Calculated effective hole mass and effective electron mass for crystals that contain tin

The effective hole mass and effective electron mass of 9 crystals that contain tin, calculated at the mBJ level with VASP, are listed in the table. The geometries used here were obtained from an earlier relaxation with rev-vdW-DF2.

| crystal | hole mass (mₑ) | electron mass (mₑ) |
|---|---|---|
| SnS (Cmcm) | 0.1 | 0.23 |
| GeSnS2 (Pma2) | 0.4 | 0.34 |
| ZrPtSnSe6 (R3) | 0.5 | 1.41 |
| GeSnS2 (P4mm) | 0.5 | 0.52 |
| SrSnO2 (P4mm) | 0.7 | 0.60 |
| CdSnO2 (P4mm) | 0.9 | 0.46 |
| GeSnS4 (P-3m1) | 1.0 | 0.51 |
| ZnSnO2 (P4/nmm) | 1.0 | 0.37 |
| GeSn3O4 (C2/m) | 1.8 | 0.32 |

The effective electron masses range from 0.23 mₑ for SnS to 1.41 mₑ for ZrPtSnSe6. The effective hole masses are not ordered in any evident manner by the effective electron masses.